The following table summarises calculated band gaps for 9 crystals of three elements, obtained with r2SCAN in Quantum ESPRESSO. The crystal structures were not relaxed with the method used for the properties but, in a preceding step, with PBEsol. The column for the mean atomic mass requires no calculation, as its values are determined by the chemical formula alone.

```
crystal    structure  band gap (eV)  mean atomic mass (u)
TiSiC2         P-4m2           0.79                 24.99
ZrTiO4        P2_1/c           2.72                 33.85
LiIO3           P6_3           3.69                 36.37
Ca3PCl3        Pm-3m           2.18                 36.79
CaBrCl          Cmmm           5.44                 51.81
TaVN2          P-3m1           0.00                 64.98
TiTaMo          Imma           0.00                108.26
FeNiPt2         Pmmm           0.00                126.17
Au3Pd3Ir4       Pmmm           0.00                167.91
```

Sorting the crystals by mean atomic mass reveals a general tendency for the band gap to be smaller where the mean atomic mass is higher. Comparing CaBrCl with TiSiC2 shows a departure from the tendency: CaBrCl has the higher mean atomic mass (51.81 u versus 24.99 u) but the larger band gap (5.44 eV versus 0.79 eV).